For 12 crystals that contain cadmium, I give the effective electron mass and effective hole mass below. These are calculated values, obtained with r2SCAN as implemented in Quantum ESPRESSO 7.5. Structures had been relaxed with PBEsol prior to these runs. I took the mean atomic mass from the formula, not from the calculations.

```json
[
  {"crystal": "CaZn2CdO4", "structure": "Amm2", "mean atomic mass (u)": 43.4, "electron mass (mₑ)": 0.242, "hole mass (mₑ)": 0.74},
  {"crystal": "CdSiCS", "structure": "P3m1", "mean atomic mass (u)": 46.1, "electron mass (mₑ)": 0.311, "hole mass (mₑ)": 0.48},
  {"crystal": "MgZn2Cd3S6", "structure": "P3m1", "mean atomic mass (u)": 57.1, "electron mass (mₑ)": 0.189, "hole mass (mₑ)": 0.52},
  {"crystal": "MgCd2S3", "structure": "P3m1", "mean atomic mass (u)": 57.6, "electron mass (mₑ)": 0.189, "hole mass (mₑ)": 0.45},
  {"crystal": "CaZn2Cd3S6", "structure": "P3m1", "mean atomic mass (u)": 58.4, "electron mass (mₑ)": 0.197, "hole mass (mₑ)": 0.62},
  {"crystal": "CdZnS2", "structure": "P-4m2", "mean atomic mass (u)": 60.5, "electron mass (mₑ)": 0.168, "hole mass (mₑ)": 0.37},
  {"crystal": "ZnCd2S3", "structure": "P3m1", "mean atomic mass (u)": 64.4, "electron mass (mₑ)": 0.159, "hole mass (mₑ)": 0.38},
  {"crystal": "CaCd2P2", "structure": "P-3m1", "mean atomic mass (u)": 65.4, "electron mass (mₑ)": 0.157, "hole mass (mₑ)": 0.21},
  {"crystal": "CdS", "structure": "P6_3mc", "mean atomic mass (u)": 72.2, "electron mass (mₑ)": 0.143, "hole mass (mₑ)": 0.35},
  {"crystal": "CdS", "structure": "zinc blende", "mean atomic mass (u)": 72.2, "electron mass (mₑ)": 0.141, "hole mass (mₑ)": 0.33},
  {"crystal": "CdS", "structure": "wurtzite", "mean atomic mass (u)": 72.2, "electron mass (mₑ)": 0.147, "hole mass (mₑ)": 0.38},
  {"crystal": "MgCdHgS3", "structure": "P3m1", "mean atomic mass (u)": 72.2, "electron mass (mₑ)": 0.131, "hole mass (mₑ)": 0.31}
]
```

Crystals with a higher mean atomic mass mostly have a smaller effective electron mass, though not in every case. CaZn2Cd3S6 and MgZn2Cd3S6 do not fit the tendency. With 58.4 u against 57.1 u, CaZn2Cd3S6 has the higher mean atomic mass, while its effective electron mass of 0.197 mₑ is larger than the 0.189 mₑ of MgZn2Cd3S6. Of all entries, CdSiCS shows the largest effective electron mass, 0.311 mₑ. At the other end is MgCdHgS3, with 0.131 mₑ.